## On the maximum atomic spin moment and degree of spin polarisation near the Fermi level of crystals that contain palladium

Calculations with VASP at the r2SCAN level furnish the maximum atomic spin moment and degree of spin polarisation near the Fermi level of the 15 crystals that contain palladium collected in the following table. Before these calculations, the structures were relaxed using PBEsol. The mean atomic mass depends only on the formula and is therefore not a calculated quantity.

| crystal | mean atomic mass (u) | max. spin moment of an atom (μB) | degree of spin polarisation (%) |
|---|---|---|---|
| Co4PdPt5 (P4/m) | 131.76 | 2.2 | 67.7 |
| MnPd6Pt (P4/mmm) | 111.07 | 4.2 | 41.8 |
| Fe3Pd3Pt2 (P-4m2) | 109.62 | 3.3 | 55.1 |
| FePd6Sb (P4/mmm) | 102.02 | 3.6 | 45.6 |
| FeNi2Pd2Pt (C2) | 96.86 | 3.3 | 63.1 |
| CoNiPd2 (Pmmm) | 82.62 | 2.2 | 72.8 |
| FeCoPd2 (Pmmm) | 81.90 | 3.2 | 61.0 |
| Co2Ni4PdPt (Pmmm) | 81.77 | 2.1 | 74.9 |
| CoPdGe (P4/nmm) | 79.33 | 1.0 | 73.8 |
| FeNi3Pd2 (P4mm) | 74.13 | 3.1 | 72.2 |
| MnCoPd (P-3m1) | 73.43 | 3.8 | 48.8 |
| CoNi2Pd (R3m) | 70.68 | 2.0 | 73.7 |
| FeCo2Pd (P4/mmm) | 70.03 | 3.1 | 65.4 |
| Fe3Pd (Fm-3m) | 68.49 | 3.1 | 59.4 |
| Fe5Co3Pd2 (P4/mmm) | 66.89 | 3.2 | 52.3 |

Of the crystals in the table, Co2Ni4PdPt has the highest degree of spin polarisation near the Fermi level, at 74.9 %, and MnPd6Pt the lowest, at 41.8 %. On the whole, crystals with a larger maximum atomic spin moment have a lower degree of spin polarisation near the Fermi level, though the tendency is not without exceptions.

Compare FeNi2Pd2Pt with Fe3Pd: the maximum atomic spin moment is larger for FeNi2Pd2Pt (3.3 μB, against 3.1 μB), whereas the degree of spin polarisation near the Fermi level is higher (63.1 %, against 59.4 %). Averaged over the 5 crystals that contain nickel, the degree of spin polarisation near the Fermi level is 71.3 %, compared with 57.1 % for the others.